The effective electron masses of crystals of space group P1 from calculation

The 6 crystals of space group P1 in the table were treated with PBEsol in GPAW, and their effective electron masses are given as calculated. The mean atomic mass requires no calculation, since the formula alone fixes it.

```
crystal     mean atomic mass (u)  electron mass (mₑ)
MgCd2HgS4                  72.24               0.142
KNa3H4S4                   20.03               0.438
K3NaH4S4                   22.71               0.477
TaSbO5                     54.67               0.511
Si2Bi3PO14                 46.90               0.613
Sc2TaNbO8                  40.98               1.415
```

The effective electron mass ranges from 0.142 mₑ for MgCd2HgS4 to 1.415 mₑ for Sc2TaNbO8. Between the effective electron mass and the mean atomic mass of these crystals there is no clear connection. The 3 crystals that contain sulfur have a mean effective electron mass of 0.352 mₑ, the others one of 0.846 mₑ.